The following data cover 17 crystals of two elements. For each, the table gives the maximum atomic spin moment and density of states near the Fermi level, calculated with r2SCAN+rVV10 in VASP. The crystal structures were relaxed beforehand with PBEsol, a different method from the one used for the values here.

```
crystal,structure,max. spin moment of an atom (μB),DOS within 0.2 eV of the Fermi level (states/eV per atom)
FeO,rock salt,3.68,0.6
PrAs,rock salt,1.82,4.5
Fe2Pt,R32,3.02,0.8
CoRh,P3m1,2.10,1.2
FeRu,Fd-3m,2.73,1.0
MnRh,CsCl type,3.66,0.8
Mn3Sn,P6_3/mmc,2.80,1.0
CoO,rock salt,2.69,1.8
Co6Pd,C2/m,1.95,0.8
CoGe,CsCl type,0.97,0.2
Co3Pt2,C2/m,2.04,0.7
Co2Mo,cubic Laves,1.73,1.0
FeCo,P3m1,2.74,0.7
ZrFe2,cubic Laves,2.27,0.5
FeNi,WC type,2.73,0.7
MnSi,P2_13,2.14,0.4
Fe3Ni,Cu3Au type,2.67,0.9
```

Sorting the table by the density of states near the Fermi level leaves the maximum atomic spin moment without any clear pattern. The largest maximum atomic spin moment in the table belongs to FeO (3.68 μB). The smallest maximum atomic spin moment belongs to CoGe (0.97 μB). A mean maximum atomic spin moment of 2.03 μB is found for the 7 crystals that contain cobalt, against 2.75 μB for all other crystals in the table.